For 12 films with (11-20) faces, surface energy, minimum direct gap, ionisation energy and mean nearest-neighbour distance were calculated with r2SCAN in the unnamed code, and the table gives the results.

```
crystal,crystal structure,film,surface energy (J/m²),minimum direct gap (eV),ionisation energy (eV),mean nearest-neighbour distance (Å)
CaCuP(11-20),P6_3/mmc,8.0 Å,1.20,1.0,3.69,2.443
ScGa3C3(11-20),P-6m2,8.6 Å,-0.17,0.6,4.01,2.005
KHgAs(11-20),P6_3/mmc,6.8 Å,0.40,0.4,4.03,2.807
Li2SnN2(11-20),P-3m1,4.9 Å,1.67,0.8,4.42,2.068
MgBe2As2(11-20),P-3m1,11.3 Å,0.77,1.3,4.75,2.337
Mg2ZnO3(11-20),P-3m1,6.0 Å,2.13,1.9,4.96,1.991
RbSrCO3F(11-20),P-6m2,5.3 Å,0.50,4.2,5.39,1.843
AlGa4P5(11-20),R3m,7.7 Å,0.93,1.9,5.69,2.331
MgGaInO4(11-20),R3m,5.0 Å,1.39,2.1,5.98,1.939
CsIBr2(11-20),R-3m,9.6 Å,0.09,2.1,6.04,2.977
MgZnSe2(11-20),P3m1,10.4 Å,0.42,2.9,6.22,2.450
KBrO3(11-20),R3m,17.8 Å,0.20,4.4,6.64,1.888
```

The minimum direct gap is largest for KBrO3(11-20) and smallest for KHgAs(11-20). Where the minimum direct gap is larger, the ionisation energy is mostly higher too. RbSrCO3F(11-20) and CsIBr2(11-20) go against this tendency. The minimum direct gap of RbSrCO3F(11-20) is 4.2 eV and that of CsIBr2(11-20) is 2.1 eV, but the ionisation energy of RbSrCO3F(11-20), 5.39 eV, is lower than that of CsIBr2(11-20), 6.04 eV. The 4 crystals that contain oxygen have a mean minimum direct gap of 3.2 eV, the others one of 1.4 eV.